### Calculated maximum zone-centre phonon frequency without LO shift and formation energy of crystals of four elements

In this example we look at 16 crystals of four elements. For each of them the table gives the maximum zone-centre phonon frequency without LO shift and formation energy, all calculated with PET-MAD-S 1.6 using UPET.

```
crystal      structure  max. phonon at Γ, no LO shift (cm⁻¹)  formation energy (eV/atom)
Cd4Te2SeS         P2/m                                180.69                     −0.5219
YSc2Ga2N5         I4mm                                677.05                     −1.2506
V3GeTe5Se         Fmm2                                270.83                     −0.2189
In2CuAuS4          I-4                                313.91                     −0.5267
ZrTa2NbSi2        Fmm2                                385.85                     −0.6611
HfSeSN2          I-4m2                                678.43                     −0.2004
GaIn2Sb2P         C2/m                                464.86                      0.0039
ScPb2PTe6        Fm-3m                                215.33                     −0.0023
Rb2Ge2H5Br      P4/mmm                                948.12                     −0.0373
HfTi2Nb2N5        R-3m                                569.00                     −1.6355
Ga5In3As4N4       P3m1                                634.77                     −0.0605
In4B4As3P5        Pmm2                                648.00                      0.0123
Mg2Cd2HgSe5        R3m                                313.34                     −0.9403
ScP2S4I         P4/mmm                                347.21                     −0.5556
LuCdCuAs2         P3m1                                214.46                     −0.7058
LuZn3As2P        P-6m2                                363.97                     −0.4961
```

Of all the crystals listed, In4B4As3P5 has the highest formation energy (0.0123 eV/atom) and HfTi2Nb2N5 the lowest (−1.6355 eV/atom). If we compare the formation energy with the maximum zone-centre phonon frequency without LO shift, no clear pattern appears in these data. It can also help to split the table into groups. The 4 crystals that contain indium have a mean formation energy of −0.1427 eV/atom, while the rest have a mean of −0.6021 eV/atom. It is worth remembering that such calculations say nothing about whether each of these crystals can be produced, and a few of them exist only on paper.